### Crystals of space group Pmc2_1 and their calculated formation energy and minimum direct gap

This brief covers 13 crystals of space group Pmc2_1. Their formation energy and minimum direct gap, as listed in the table, were calculated with PBE in GPAW. Mean atomic mass is included as a quantity fixed by the formula, independent of the calculations.

```
crystal    mean atomic mass (u)  formation energy (eV/atom)  minimum direct gap (eV)
Cu2IBr                       83                      -0.277                     0.76
InAlN2                       42                      -0.581                     1.27
ZnCdSe2                      84                      -0.659                     0.76
AgSbO2                       65                      -0.735                     1.10
Zn2SeS                       60                      -0.757                     1.54
TaNbCu2S6                    59                      -0.772                     0.32
Al2PN                        25                      -0.804                     0.71
MgZnGe2O6                    33                      -1.728                     2.27
MgZnSn2O6                    42                      -1.741                     1.53
MgZnSi2O6                    24                      -2.250                     4.42
ZrSiO4                       31                      -2.971                     4.77
LuNbO4                       55                      -3.000                     2.93
ZrTiO4                       34                      -3.160                     3.00
```

Of all entries, the formation energy is highest for Cu2IBr, at -0.277 eV/atom, and lowest for ZrTiO4, at -3.160 eV/atom. In general, the formation energy is lower where the minimum direct gap is larger, although the trend is not strict. InAlN2 and TaNbCu2S6 run against this tendency. The minimum direct gap of InAlN2 is larger (1.27 eV against 0.32 eV), yet its formation energy is higher (-0.581 eV/atom against -0.772 eV/atom). The group series MgZnSi2O6 -2.250 eV/atom, MgZnGe2O6 -1.728 eV/atom, MgZnSn2O6 -1.741 eV/atom gives no uniform trend in formation energy. Of the crystals listed, 7 contain oxygen. Their mean formation energy is -2.226 eV/atom, while that of the others is -0.642 eV/atom.